# Transverse speed of sound and bulk modulus of crystals of space group Immm that contain oxygen

The table lists transverse speed of sound and bulk modulus for 13 crystals of space group Immm that contain oxygen, calculated with PBEsol in Quantum ESPRESSO.

```
crystal    transverse speed of sound (km/s)  bulk modulus (GPa)
Si3PbO8                               4.317               230.3
Li2PdO2                               3.074                99.1
Sc2TaNbO8                             4.045               201.7
Ge3PbO8                               3.366               191.9
Sn3PbO8                               3.124               175.9
Hf3SiO8                               3.517               228.3
Si3SnO8                               5.385               256.2
HfSi2SnO8                             4.414               248.1
K2PdO2                                1.875                56.9
Si3GeO8                               6.212               275.3
SiSn3O8                               3.754               205.2
NaO                                   3.212                48.3
RbO                                   1.671                29.1
```

The transverse speed of sound is highest for Si3GeO8 (6.212 km/s) and lowest for RbO (1.671 km/s). On the whole, the bulk modulus is higher for crystals whose transverse speed of sound is higher. The tendency fails for Sc2TaNbO8 compared with Hf3SiO8. Its transverse speed of sound is higher (4.045 km/s against 3.517 km/s), but its bulk modulus is lower (201.7 GPa against 228.3 GPa). In the series Si3PbO8 4.317 km/s, Ge3PbO8 3.366 km/s, Sn3PbO8 3.124 km/s, where one element moves down its group, the transverse speed of sound falls at each step. Averaged over the 6 crystals that contain silicon, the transverse speed of sound is 4.600 km/s, against 2.910 km/s for the rest.